## Table of band gap and ionisation energy for films that contain germanium

For 11 films that contain germanium, the band gap and ionisation energy were calculated with r2SCAN using GPAW 26.7.0, and the results are collected in the table below. All structures were first relaxed with PBEsol and then used unchanged in the calculations.

| crystal | crystal structure | film | band gap (eV) | ionisation energy (eV) |
|---|---|---|---|---|
| GeO2(100) | rutile | 11.1 Å | 2.7 | 8.827 |
| GeSnO4(010) | Cmmm | 6.6 Å | 1.8 | 8.058 |
| GeSn(110) | zinc blende | 4.3 Å, H-capped | 1.8 | 5.042 |
| GeSe2(110) | I-42d | 14.3 Å | 1.6 | 6.361 |
| SiGeSn2(11-20) | R3m | 8.6 Å, H-capped | 1.3 | 4.705 |
| BeGeAs2(11-20) | R3m | 3.8 Å | 1.1 | 5.558 |
| SiGe3Sn2(100) | Imm2 | 6.3 Å, H-capped | 1.0 | 4.665 |
| Si3GeH(010) | – | 13 Å, H-capped, H at the surface | 0.8 | 4.586 |
| Si2Ge5C(11-20) | P3m1 | 3.8 Å | 0.7 | 5.155 |
| Cu2GeS3(010) | Cc | 11.1 Å | 0.6 | 5.199 |
| TiNiGe(110) | – | 8 Å, Ge at the surface | 0.2 | 4.224 |

- The ionisation energy and the band gap broadly move together: crystals with a higher ionisation energy mostly show a larger band gap.
- Compare BeGeAs2(11-20) with GeSn(110): the former has the higher ionisation energy, at 5.558 eV against 5.042 eV, but its band gap of 1.1 eV is smaller than the 1.8 eV of GeSn(110).
- Another such case is Cu2GeS3(010). Its ionisation energy is higher than that of SiGeSn2(11-20) (5.199 eV and 4.705 eV respectively), yet its band gap is smaller (0.6 eV as opposed to 1.3 eV).
- At 8.827 eV, the ionisation energy of GeO2(100) is the highest in the set. At the other end, TiNiGe(110) has an ionisation energy of 4.224 eV.